Each row of the table is one of 7 crystals of four elements, and the columns give the density and mean nearest-neighbour distance. These values were obtained by calculation with PBEsol in CP2K.

```
crystal            density (g/cm³)  mean nearest-neighbour distance (Å)
HfVSn2O8 (Immm)                6.9                                 1.99
AlGa3Sb2N2 (Pmm2)              5.6                                 2.16
Co2NiPdSi8 (C2/m)              5.2                                 2.31
Co2NiIrSi8 (C2/m)              6.2                                 2.31
Ti2NiPdSi4 (Pm)                5.4                                 2.40
AlGa2InAs4 (R3m)               4.9                                 2.49
AlIn4As4P (Cm)                 5.0                                 2.56
```

As a rough rule, crystals with a larger mean nearest-neighbour distance tend to have a lower density. Co2NiIrSi8 and AlGa3Sb2N2 run against this tendency. Co2NiIrSi8 has the larger mean nearest-neighbour distance of the two (2.31 Å and 2.16 Å), while its density is higher (6.2 g/cm³ and 5.6 g/cm³). The largest mean nearest-neighbour distance belongs to AlIn4As4P (2.56 Å), the smallest to HfVSn2O8 (1.99 Å).